Computed values of density, Fermi velocity and mean nearest-neighbour distance for crystals with the Heusler structure

Calculated values of the density, Fermi velocity and mean nearest-neighbour distance are given below for 9 crystals with the Heusler structure. They were obtained with AM05, using Quantum ESPRESSO 7.5.

| crystal | density (g/cm³) | mean Fermi velocity (×10⁵ m/s) | mean nearest-neighbour distance (Å) |
|---|---|---|---|
| NbMn2Al | 7.35 | 2.3 | 2.56 |
| Al2CoAg | 6.81 | 5.3 | 2.60 |
| CuRh2Sn | 11.24 | 5.2 | 2.65 |
| NbAlW2 | 12.87 | 4.6 | 2.73 |
| CdRh2Sn | 11.35 | 3.8 | 2.75 |
| CaCdPt2 | 12.36 | 6.6 | 2.87 |
| CaCdPd2 | 8.26 | 6.9 | 2.88 |
| CaCdAu2 | 11.13 | 9.5 | 2.98 |
| YInAu2 | 12.14 | 8.5 | 2.98 |

The Fermi velocity tends to be higher where the mean nearest-neighbour distance is larger. The tendency does not hold for CdRh2Sn and Al2CoAg. Here CdRh2Sn has the larger mean nearest-neighbour distance (2.75 Å, against 2.60 Å for Al2CoAg), but its Fermi velocity, 3.8 ×10⁵ m/s, is lower than the 5.3 ×10⁵ m/s found for Al2CoAg.